## Calculated minimum direct gap, electron affinity and ionisation energy of films with (11-20) faces

Listed are 7 films with (11-20) faces with their minimum direct gap, electron affinity and ionisation energy, as calculated with HSEsol in VASP. Structural relaxation preceded the calculations and was done with LDA.

```
crystal          crystal structure                    film  minimum direct gap (eV)  electron affinity (eV)  ionisation energy (eV)
NaYF4(11-20)                  R-3m                   5.7 Å                     7.98                     1.3                     9.3
Cd2TeSe(11-20)                P3m1                   8.8 Å                     2.37                     3.8                     6.1
Na2YTlF8(11-20)                  –  8 Å, Tl at the surface                     5.67                     3.8                     9.2
AlIn2Sb3(11-20)               P3m1                   9.0 Å                     1.74                     3.9                     5.1
Al2InSb3(11-20)               P3m1                   8.8 Å                     1.70                     4.0                     5.2
BP(11-20)                 wurtzite                   6.3 Å                     2.25                     4.1                     6.2
Hg2TeSe(11-20)                P3m1                   8.8 Å                     1.45                     4.2                     5.7
```

- NaYF4(11-20) has the largest minimum direct gap in the table, at 7.98 eV, and Hg2TeSe(11-20) the smallest, at 1.45 eV.
- The electron affinity broadly runs against the minimum direct gap: crystals whose minimum direct gap is larger mostly have a smaller electron affinity.
- BP(11-20) departs from this: its minimum direct gap is larger than that of AlIn2Sb3(11-20) (2.25 eV against 1.74 eV), yet its electron affinity is larger (4.1 eV against 3.9 eV).